Band gaps of crystals that contain arsenic, computed values

For 8 crystals that contain arsenic, the band gaps given here were obtained from LDA calculations carried out with Quantum ESPRESSO. The calculations start from structures that had already been relaxed with PBEsol. The mean atomic mass listed in the table is not a result of the calculations but follows directly from the chemical formula.

```
crystal     structure  band gap (eV)  mean atomic mass (u)
BaPd2As2       I4/mmm           0.00                100.00
Sn4As3           R-3m           0.00                 99.94
In5As3P2          R3m           0.00                 86.08
Ga2InAsP2        Imm2           0.53                 65.19
Ga2AsP            R3m           0.82                 61.34
Al6Sb3As2P       P31m           0.19                 59.00
K2Mg2SbAs        Imma           1.10                 53.91
Al2BAs3          P3m1           0.38                 48.26
```

In general, a larger band gap goes along with a lower mean atomic mass in this set. The tendency does not hold for every pair. Ga2InAsP2 has the larger band gap (0.53 eV against 0.19 eV for Al6Sb3As2P), yet its mean atomic mass of 65.19 u is higher than that of Al6Sb3As2P, at 59.00 u.